The table lists maximum atomic spin moments for 6 crystals of space group P4mm, calculated with PW91 in FLEUR. Before the calculations, each structure was relaxed using PBE. The mean atomic mass is not a calculated result. It follows from the formula.

```
crystal     mean atomic mass (u)  max. spin moment of an atom (μB)
Co2Cu4PdPt                 84.19                              1.81
FeNi                       57.27                              2.66
TiAlCoNi                   48.12                              0.66
CoIr                      125.58                              1.79
AlCoNiPt                   84.92                              1.27
MnAlInNi                   63.86                              2.76
```

Sorting by mean atomic mass gives no recognizable pattern in maximum atomic spin moment. The maximum atomic spin moment is largest for MnAlInNi at 2.76 μB and smallest for TiAlCoNi at 0.66 μB.

These results say nothing about whether each crystal can be made. Some exist only on paper so far.